### Point defects in crystals that contain tellurium: calculated maximum gap near the Fermi level and distance to the site's neighbours

Using LDA in the unnamed plane-wave code, we calculated the maximum gap near the Fermi level and distance to the site's neighbours of 10 point defects in crystals that contain tellurium, which the table below summarizes.

| crystal | crystal structure | defect | max. gap near the Fermi level (eV) | mean distance to neighbours (Å) |
|---|---|---|---|---|
| GaTeCl | – | Si-doped, sheet, cell of 36 atoms | 1.48 | 2.0987 |
| TaAu3Te2S2 | Cmm2 | Mo-doped, −0.8% biaxial strain in the (010) plane, cell of 32 atoms | 0.60 | 2.2814 |
| Zn3BeCd4Te8 | Pm | Cu-doped, cell of 32 atoms | 0.91 | 2.5293 |
| BiSbTeSe2 | – | Hf-doped, sheet, cell of 35 atoms | 0.65 | 2.7586 |
| Al2GaInTeSe3 | – | Pb-doped, sheet, cell of 32 atoms | 1.03 | 2.7819 |
| Be2Cd2HgTe5 | R3m | Cl-doped, cell of 30 atoms | 0.69 | 2.7904 |
| Mg2ZnCd2HgTe6 | C2 | Bi-doped, cell of 36 atoms | 0.71 | 3.0046 |
| Mg5CdTe6 | C2 | Sb-doped, cell of 36 atoms | 0.36 | 3.0129 |
| GeSnSb4Te8 | – | 25% Pb, sheet | 0.37 | 3.1531 |
| PbTe | rock salt | Bi-doped, cell of 32 atoms | 0.33 | 3.1598 |

The maximum gap near the Fermi level is largest for Si-doped GaTeCl (1.48 eV) and smallest for Bi-doped PbTe (0.33 eV). The maximum gap near the Fermi level mostly decreases as the distance to the site's neighbours increases. Pb-doped Al2GaInTeSe3 departs from this trend. Its distance to the site's neighbours is larger than that of Mo-doped TaAu3Te2S2 (2.7819 Å against 2.2814 Å), yet its maximum gap near the Fermi level is larger (1.03 eV against 0.60 eV). A further exception involves Bi-doped Mg2ZnCd2HgTe6 and Hf-doped BiSbTeSe2: Bi-doped Mg2ZnCd2HgTe6 has the larger distance to the site's neighbours (3.0046 Å against 2.7586 Å for Hf-doped BiSbTeSe2), while its maximum gap near the Fermi level (0.71 eV) is larger than that of Hf-doped BiSbTeSe2 (0.65 eV).